We collect here the lattice parameter c, band gap, effective electron mass and mean nearest-neighbour distance of 6 crystals of space group Cm that contain oxygen. SCAN calculations in VASP provide every value.

```
crystal,c (Å),band gap (eV),electron mass (mₑ),mean nearest-neighbour distance (Å)
ZnCdSn2O6,6.74,1.4,0.214,2.02
ScIn3O6,6.85,2.4,0.270,2.07
AlInO3,5.89,2.6,0.289,1.89
ScAlIn2O6,6.74,2.8,0.322,1.98
ScAl2InO6,6.42,2.9,0.474,1.89
KPTeH2O3,6.40,3.4,0.661,1.55
```

On the whole, the mean nearest-neighbour distance grows with the lattice parameter c: where the lattice parameter c is larger, the mean nearest-neighbour distance is mostly larger too. One exception involves KPTeH2O3 and AlInO3. Although KPTeH2O3 has the larger lattice parameter c, with 6.40 Å against 5.89 Å, its mean nearest-neighbour distance of 1.55 Å is smaller than that of AlInO3, 1.89 Å. Averaged over the 3 crystals that contain scandium, the lattice parameter c comes to 6.67 Å, compared with 6.34 Å for the rest.